### Films with (001) faces: electron affinity, band gap, surface energy and ionisation energy

This screening covers 7 films with (001) faces. For each crystal, the electron affinity, band gap, surface energy and ionisation energy were computed at the PBEsol level using Quantum ESPRESSO.

```
crystal       crystal structure    film  electron affinity (eV)  band gap (eV)  surface energy (J/m²)  ionisation energy (eV)
BiPO4(001)                 Cmcm  14.4 Å                    3.51          3.760                   0.39                   7.269
Ba2ZnO3(001)               C2/c  18.7 Å                    1.71          2.459                   0.78                   4.164
TiO2(001)              I4_1/amd   4.8 Å                    4.33          1.841                   1.22                   6.175
Y2O3(001)               P-42_1c   5.9 Å                    1.64          2.489                   1.25                   4.127
Hf3SnO8(001)               Immm  10.2 Å                    5.09          1.902                   1.33                   6.991
TaAlO4(001)                P2/c   4.9 Å                    4.08          2.726                   1.45                   6.805
MgTa2O6(001)           P4_2/mnm   4.6 Å                    5.71          1.602                   2.82                   7.309
```

The band gap of BiPO4(001) is the largest in this set, at 3.760 eV. At the other end, MgTa2O6(001) has a band gap of 1.602 eV. There is an inverse tendency between band gap and electron affinity. Crystals with a larger band gap mostly show a smaller electron affinity. Compare BiPO4(001) with Y2O3(001). The band gap is 3.760 eV for BiPO4(001) and 2.489 eV for Y2O3(001). The electron affinity, however, is 3.51 eV for BiPO4(001) and 1.64 eV for Y2O3(001), so that of BiPO4(001) is larger.